This table covers 10 films with (001) faces. Their band gap, ionisation energy and electron affinity were calculated in GPAW 26.7.0 at the PBE0@PBE level. Before these calculations, the crystal structures were relaxed with PBE.

| crystal | crystal structure | film | band gap (eV) | ionisation energy (eV) | electron affinity (eV) |
|---|---|---|---|---|---|
| Ge3SeO5(001) | – | 11 Å, Se at the surface | 3.12 | 7.481 | 4.4 |
| KIO4(001) | I4_1/a | 13.0 Å | 5.30 | 9.534 | 4.2 |
| AgCl(001) | rock salt | 14.0 Å | 3.26 | 7.102 | 3.8 |
| CdSe2(001) | Pa-3 | 13.5 Å | 2.08 | 5.848 | 3.8 |
| Ta3N5(001) | Cmcm | 5.2 Å | 2.52 | 6.225 | 3.7 |
| SiO2(001) | P4_12_12 | 7.1 Å | 6.22 | 9.918 | 3.7 |
| PbSe(001) | rock salt | 12.4 Å | 2.03 | 5.150 | 3.1 |
| YNbO4(001) | P2/c | 8.0 Å | 6.26 | 8.790 | 2.5 |
| MgF2(001) | rutile | 6.2 Å | 9.14 | 10.591 | 1.4 |
| KNaTe(001) | Pnma | 14.1 Å | 3.19 | 4.477 | 1.3 |

On the whole, entries whose ionisation energy is higher also show a larger band gap. Despite an ionisation energy of 5.848 eV, higher than the 4.477 eV of KNaTe(001), CdSe2(001) has a band gap of 2.08 eV, which is smaller than the 3.19 eV of KNaTe(001). The 3 crystals that contain selenium have a mean band gap of 2.41 eV, the others 5.13 eV.